I ran PBE calculations in VASP for 7 lithium interstitials, and the table collects their maximum gap near the Fermi level and defect formation energy.

<table>
<tr><th>crystal</th><th>crystal structure</th><th>defect</th><th>max. gap near the Fermi level (eV)</th><th>defect formation energy (eV)</th></tr>
<tr><td>Mg2ZnCdO4</td><td>P3m1</td><td>Li interstitial, cell of 33 atoms</td><td>1.1</td><td>−0.67</td></tr>
<tr><td>AlGa4InN6</td><td>P3m1</td><td>Li interstitial, cell of 37 atoms</td><td>1.1</td><td>0.93</td></tr>
<tr><td>BaS</td><td>rock salt</td><td>Li interstitial, cell of 33 atoms</td><td>2.2</td><td>0.52</td></tr>
<tr><td>TiSiN2O</td><td>Cc</td><td>Li interstitial, cell of 31 atoms</td><td>2.4</td><td>−0.77</td></tr>
<tr><td>Al3InO6</td><td>R3</td><td>Li interstitial, cell of 41 atoms</td><td>3.3</td><td>0.94</td></tr>
<tr><td>Zr3HfO8</td><td>Amm2</td><td>Li interstitial, cell of 25 atoms</td><td>3.6</td><td>1.70</td></tr>
<tr><td>C</td><td>diamond</td><td>Li interstitial, cell of 33 atoms</td><td>4.0</td><td>8.41</td></tr>
</table>

Crystals with a larger maximum gap near the Fermi level mostly have a higher defect formation energy as well, though not in every case. The Li interstitial in TiSiN2O does not fit the trend. Compared with the Li interstitial in AlGa4InN6, its maximum gap near the Fermi level is larger (2.4 eV against 1.1 eV), while its defect formation energy is lower (−0.77 eV against 0.93 eV). I treat the defects as neutral, with energies given for atoms exchanged with the pure elements.